**Density of states near the Fermi level, distance to the site's neighbours and change in volume per atom results for point defects in crystals that contain chromium**

All values in this table were calculated with r2SCAN, using the unnamed plane-wave code. It covers the density of states near the Fermi level, distance to the site's neighbours and change in volume per atom of 19 point defects in crystals that contain chromium.

| crystal | crystal structure | defect | DOS within 0.4 eV of the Fermi level (states/eV per atom) | mean distance to neighbours (Å) | change in volume (%) |
|---|---|---|---|---|---|
| CrTe | NiAs type | 16.7% Br | 0.389 | 2.93 | 0.62 |
| MnCrSb2 | Pnnm | V-doped, cell of 32 atoms | 0.371 | 2.84 | 0.00 |
| CrAl10W | P312 | Ga-doped, cell of 36 atoms | 0.224 | 2.78 | 0.09 |
| Cr3Si | Pm-3n | Sn-doped, cell of 32 atoms | 0.694 | 2.69 | 2.99 |
| CrRh3 | Cu3Au type | Mo-doped, cell of 32 atoms | 0.988 | 2.68 | 0.43 |
| CrCo2Si | Heusler | Sn-doped, cell of 32 atoms | 0.435 | 2.54 | 2.54 |
| VCrAs2 | Pmc2_1 | 12.5% P | 0.729 | 2.53 | -1.48 |
| Nb2Cr2CN | P4mm | Cl-doped, cell of 24 atoms | 0.477 | 2.38 | 4.21 |
| NbCrW2N4 | P3m1 | 4.17% S | 0.442 | 2.33 | 1.98 |
| Mg6ZnCrO8 | P4/mmm | P-doped, cell of 32 atoms | 0.035 | 2.28 | 6.11 |
| Cr23C6 | Fm-3m | Si-doped, cell of 29 atoms | 0.826 | 2.26 | 3.77 |
| ThCr2B6 | Immm | 16.7% F | 0.346 | 2.20 | 11.31 |
| TaCr3CN3 | P3m1 | B-doped, cell of 32 atoms | 0.485 | 2.18 | 0.55 |
| TiCrC2 | R-3m | Ta-doped, cell of 28 atoms | 0.495 | 2.16 | 1.35 |
| CrMoCN | P-6m2 | O-doped, cell of 32 atoms | 0.448 | 2.15 | 0.06 |
| NbCrN | P4/nmm | Ti-doped, cell of 24 atoms | 0.370 | 2.13 | 1.39 |
| TiCrN2 | R-3m | Ta-doped, cell of 28 atoms | 0.279 | 2.12 | 1.12 |
| VCrO3 | R3c | Mn-doped, cell of 40 atoms | 0.240 | 2.08 | 0.15 |
| Cr2N | P-31m | C-doped, cell of 27 atoms | 1.015 | 1.92 | 0.40 |

The change in volume per atom and the density of states near the Fermi level appeared unrelated for this set. The upper end of the density of states near the Fermi level range was 1.015 states/eV per atom, for C-doped Cr2N. The lower end was 0.035 states/eV per atom, for P-doped Mg6ZnCrO8.